## Volume per atom and minimum direct gap across crystals that contain aluminium

The table covers 12 crystals that contain aluminium. Each row gives the volume per atom and minimum direct gap as calculated with PBE in Quantum ESPRESSO 7.5. Whether every one of these crystals can actually be made is not something these calculations tell you. Some are known only on paper.

```
crystal      structure  volume per atom (Å³)  minimum direct gap (eV)
VAlO4           P6_3mc                 21.51                    3.323
Al2Ga3As5        I-4m2                 23.66                    0.728
AlGaBN3         C222_1                  9.18                    3.474
Sc3AlIn2N6        C2/m                 11.54                    1.872
Y2AlBiO6         Fm-3m                 13.51                    1.741
TaAlO4          I4_1md                 10.61                    2.667
AlGaIn2N4         Pmm2                 13.04                    0.404
YSc2Al2GaN6         C2                 10.94                    1.820
Na2ZrAlBO6         R3m                 13.31                    3.026
AlAgO2             R3m                 11.14                    1.599
Rb2Al2SO3         R-3m                 20.49                    3.100
LuYAl2O6         Fm-3m                 10.04                    3.035
```

There is no clear trend between the minimum direct gap and the volume per atom here. The 7 crystals that contain oxygen have a mean minimum direct gap of 2.642 eV, against 1.660 eV for the rest.